r2SCAN+rVV10 calculations in the unnamed plane-wave code supplied the band gap, electron affinity and ionisation energy of the 9 films that contain oxygen in the following table. Before these calculations, all structures were relaxed with r2SCAN.

| crystal | crystal structure | film | band gap (eV) | electron affinity (eV) | ionisation energy (eV) |
|---|---|---|---|---|---|
| CdHClO(11-20) | P6_3mc | 5.5 Å | 3.450 | 4.169 | 7.619 |
| AlGaO3(010) | Cc | 8.4 Å | 3.676 | 3.729 | 7.405 |
| NbNiO4(001) | P2/c | 7.5 Å | 0.413 | 6.867 | 7.280 |
| TaVO5(010) | P2_1/m | 5.6 Å | 2.442 | 4.801 | 7.243 |
| TaCrO4(110) | I4_1md | 9.3 Å | 1.771 | 5.020 | 6.791 |
| CrIn2TeO8(010) | Cmmm | 3.4 Å | 0.254 | 6.117 | 6.371 |
| PbSO3(010) | P2_1/m | 8.0 Å | 2.853 | 3.337 | 6.190 |
| NbVO4(110) | I4_1md | 9.4 Å | 0.430 | 5.250 | 5.680 |
| Ba2FeBiO6(110) | Fm-3m | 5.8 Å | 1.204 | 4.309 | 5.513 |

No crystal in the table exceeds AlGaO3(010) in band gap (3.676 eV), and none falls below CrIn2TeO8(010) (0.254 eV). The band gap and the electron affinity broadly run against each other: crystals whose band gap is larger mostly have a smaller electron affinity. CdHClO(11-20) and PbSO3(010) do not fit the pattern. With 3.450 eV, CdHClO(11-20) has a larger band gap than PbSO3(010) with 2.853 eV, yet the electron affinity of CdHClO(11-20) (4.169 eV) is larger than that of PbSO3(010) (3.337 eV).